# Calculated mean nearest-neighbour distance and surface energy of films with (100) faces

This table holds mean nearest-neighbour distance and surface energy for 9 films with (100) faces. The calculations used PET-OMAD-S as implemented in UPET.

```
crystal          crystal structure    film  mean nearest-neighbour distance (Å)  surface energy (J/m²)
TiTaSi4(100)                  C2/m   6.8 Å                               2.5470                    1.5
Ga6Sb2AsP3(100)                 C2   6.1 Å                               2.3976                    0.6
Li2VO2F(100)                  C2/m   8.8 Å                               1.9052                    1.9
Ga(100)                       Cmce   6.8 Å                               2.5591                    0.6
Al2Ru(100)                  I4/mmm  12.5 Å                               2.5519                    2.5
TiSi(100)                     Cmmm  10.8 Å                               2.6162                    1.7
YSc2InN4(100)                I-4m2   6.9 Å                               2.2170                    1.1
Au3Pd(100)                  I4/mmm   8.1 Å                               2.7979                    1.4
RuTe2(100)                    Pnnm   8.0 Å                               2.5503                    1.5
```

Sorted by surface energy, the crystals show no clear pattern in mean nearest-neighbour distance.